Table of mean nearest-neighbour distance, effective electron mass and Debye temperature for crystals of space group C2 that contain phosphorus

The mean nearest-neighbour distance, effective electron mass and Debye temperature of 8 crystals of space group C2 that contain phosphorus are listed below. They were computed with the unnamed code, using PBEsol.

| crystal | mean nearest-neighbour distance (Å) | electron mass (mₑ) | elastic Debye temperature (K) |
|---|---|---|---|
| Mg2GeSnAs2P2 | 2.438 | 0.102 | 295.70 |
| Cd2As3P | 2.433 | 0.229 | 230.11 |
| Ga3InB2P6 | 2.121 | 0.483 | 496.76 |
| Cd2AsP3 | 2.349 | 0.280 | 272.54 |
| Cd2Si2AsP3 | 2.337 | 0.336 | 354.75 |
| Al2Ga4PN5 | 1.970 | 0.177 | 614.74 |
| Al2Ga4P5N | 2.191 | 0.167 | 478.15 |
| Zn3Si2GeP6 | 2.292 | 0.201 | 465.99 |

The Debye temperature of Al2Ga4PN5 is 614.74 K, the highest in the table. The Debye temperature of Cd2As3P is 230.11 K, the lowest. Most crystals with a larger mean nearest-neighbour distance have a lower Debye temperature. The rule is not strict. Compare Mg2GeSnAs2P2 with Cd2As3P. The mean nearest-neighbour distance is larger for Mg2GeSnAs2P2 (2.438 Å) than for Cd2As3P (2.433 Å). Still, the Debye temperature of Mg2GeSnAs2P2 is higher, at 295.70 K against 230.11 K.